### Calculated electron affinity, ionisation energy and band gap for films that contain calcium

For 8 films that contain calcium, electron affinity, ionisation energy and band gap were calculated with r2SCAN using VASP. The results are given below. The geometries are those obtained from an earlier relaxation with PBEsol.

| crystal | crystal structure | film | electron affinity (eV) | ionisation energy (eV) | band gap (eV) |
|---|---|---|---|---|---|
| CaH2(110) | fluorite | 17.1 Å | 2.06 | 2.95 | 0.9 |
| CaAlAs(11-20) | P3m1 | 9.9 Å | 3.30 | 3.68 | 0.4 |
| CaMg2Bi2(0001) | P-3m1 | 15.2 Å | 2.69 | 3.90 | 1.2 |
| CaMg2Sb2(0001) | P-3m1 | 7.5 Å | 2.26 | 4.11 | 1.8 |
| CaTe(110) | – | 9 Å, Ca at the surface | 2.66 | 4.62 | 2.0 |
| Ca2ZrSnS6(010) | P2_1/c | 14.0 Å | 5.18 | 6.33 | 1.2 |
| CaICl(111) | – | 8 Å, I at the surface | 2.67 | 7.43 | 4.8 |
| CaCl2(311) | fluorite | 10.0 Å | 2.53 | 8.34 | 5.8 |

In general, where the band gap is larger, the ionisation energy is higher too. Compare CaMg2Sb2(0001) (band gap 1.8 eV, ionisation energy 4.11 eV) with Ca2ZrSnS6(010) (band gap 1.2 eV, ionisation energy 6.33 eV). Here the crystal with the larger band gap has the lower ionisation energy. Band gap ranges from 0.4 eV for CaAlAs(11-20) to 5.8 eV for CaCl2(311).